### Computed outward shift of the neighbours, defect formation energy and maximum gap near the Fermi level across tellurium vacancies

Calculations with PBEsol in the unnamed code gave the outward shift of the neighbours, defect formation energy and maximum gap near the Fermi level shown here. The set covers 19 tellurium vacancies.

```
crystal,crystal structure,defect,mean outward shift of neighbours (Å),defect formation energy (eV),max. gap near the Fermi level (eV)
ZnCdTe2,Cm,"Te vacancy (site 4 of 4), cell of 31 atoms",-0.13,2.552,1.334
Zn5CdTe6,Cm,"Te vacancy (site 3 of 6), cell of 23 atoms",-0.03,3.133,1.106
MgZn4Te5,R3m,"Te vacancy (site 4 of 5), cell of 29 atoms",-0.03,2.966,1.385
Zn3Te2Se,I-4m2,"Te vacancy, cell of 29 atoms",-0.19,2.921,1.291
Zn2TeSe,P-4m2,"Te vacancy, cell of 31 atoms",-0.14,2.859,1.325
AlAgSnTe4,I-4,"Te vacancy, cell of 34 atoms",-0.11,1.539,0.360
ZnTe,zinc blende,"Te vacancy, cell of 31 atoms",-0.12,3.163,1.516
BaTe,CsCl type,"Te vacancy, cell of 31 atoms",0.18,-0.162,0.842
Sc2GeTe3Se,Imm2,"Te vacancy (site 1 of 3), cell of 34 atoms",-0.60,2.039,0.348
MgZn5Te3S3,Pm,"Te vacancy (site 2 of 3), cell of 23 atoms",-0.08,2.817,1.142
Zn3TeO6,R3,"Te vacancy, cell of 39 atoms",0.23,11.383,1.270
MgZn6Te7,R3m,"Te vacancy (site 3 of 7), cell of 41 atoms",-0.39,3.218,0.978
CsGdCdTe3,Cmcm,"Te vacancy (3-fold site), cell of 35 atoms",-0.16,2.166,0.536
PtSnTeSe2S,–,"Te vacancy, sheet, cell of 35 atoms",0.10,1.635,0.518
MgZn2Te3,Cm,"Te vacancy (site 1 of 6), cell of 35 atoms",-0.01,3.148,1.402
HgCdTe2,Cm,"Te vacancy (site 6 of 6), cell of 35 atoms",-0.22,1.730,0.370
InTe,–,"Te vacancy, sheet, cell of 35 atoms",-0.41,1.976,0.681
Ga2CdTe4,I-4,"Te vacancy, cell of 34 atoms",-0.22,2.062,0.847
In7Te10,R32,"Te vacancy (site 5 of 5), cell of 33 atoms",-0.51,1.266,0.625
```

A larger maximum gap near the Fermi level usually goes with a higher defect formation energy in this table. Not all pairs follow the trend. The Te vacancy in ZnCdTe2 has a larger maximum gap near the Fermi level than the Te vacancy in MgZn6Te7 (1.334 eV vs. 0.978 eV). Its defect formation energy is lower, though: 2.552 eV vs. 3.218 eV. Top of the range in defect formation energy: the Te vacancy in Zn3TeO6, 11.383 eV. Bottom: the Te vacancy in BaTe, -0.162 eV. All defects are taken as neutral. Defect energies refer to exchange of atoms with the pure elements.